# C-axis product of resistivity and mean free path and mean nearest-neighbour distance of crystals of the NiAs type, a worked exercise

Here 10 crystals of the NiAs type are set out with their c-axis product of resistivity and mean free path and mean nearest-neighbour distance. None of these figures is measured: each was computed with PBE in VASP.

```
crystal  c-axis product of resistivity and mean free path (×10⁻¹⁶ Ω m²)  mean nearest-neighbour distance (Å)
NbC                                                                5.23                                 2.28
NiS                                                                7.37                                 2.38
NiAs                                                               7.76                                 2.46
NiSe                                                               5.93                                 2.50
NiSb                                                              10.47                                 2.61
NbAs                                                              24.70                                 2.64
CuRh                                                               7.30                                 2.65
PdSb                                                              10.78                                 2.78
CdAu                                                              13.34                                 2.82
PdBi                                                              11.50                                 2.88
```

Crystals with a larger c-axis product of resistivity and mean free path tend, on the whole, to have a larger mean nearest-neighbour distance as well. Compare NiS with NiSe: NiS has the larger c-axis product of resistivity and mean free path, 7.37 ×10⁻¹⁶ Ω m² as against 5.93 ×10⁻¹⁶ Ω m², and yet its mean nearest-neighbour distance (2.38 Å) is smaller than that of NiSe (2.50 Å). Looking down the mean nearest-neighbour distance column, the values run from 2.28 Å for NbC up to 2.88 Å for PdBi.